## Computed outward shift of the neighbours and defect formation energy for point defects in crystals that contain tantalum

Calculations with PBE, carried out in the unnamed code, provide the outward shift of the neighbours and defect formation energy of the 8 point defects in crystals that contain tantalum listed in the table below.

\begin{tabular}{lrrrr}
\hline
crystal & crystal structure & defect & mean outward shift of neighbours (Å) & defect formation energy (eV) \\
\hline
TaV2 & cubic Laves & V vacancy, cell of 23 atoms & -0.14 & 2.4 \\
TiTaSi4 & F222 & Ta-on-Ti antisite, cell of 36 atoms & 0.02 & 0.5 \\
TaNbN2 & Amm2 & Nb-on-Ta antisite, +3\% biaxial strain in the (11-20) plane, cell of 32 atoms & 0.02 & -0.2 \\
Ba2ScTaO6 & P4/mmm & O vacancy (next to 2 Sc), cell of 29 atoms & 0.09 & 5.4 \\
TaNb3AsP3 & Cm & P-on-Nb antisite (site 1 of 3), cell of 24 atoms & 0.00 & 3.9 \\
ZrTaIr2Si2 & Pmn2\_1 & Zr vacancy, cell of 23 atoms & -0.05 & 4.0 \\
Ta2VN3 & P3 & V vacancy (6-fold site), cell of 35 atoms & 0.08 & 3.3 \\
TaAsBr & – & Br vacancy, sheet, cell of 35 atoms & 0.81 & 1.1 \\
\hline
\end{tabular}

Within this table, the defect formation energy and the outward shift of the neighbours show no clear relation to each other. The defect formation energy ranges from -0.2 eV for the Nb-on-Ta antisite in TaNbN2 to 5.4 eV for the O vacancy in Ba2ScTaO6.

All defects are neutral, and their energies refer to the exchange of atoms with the pure elements.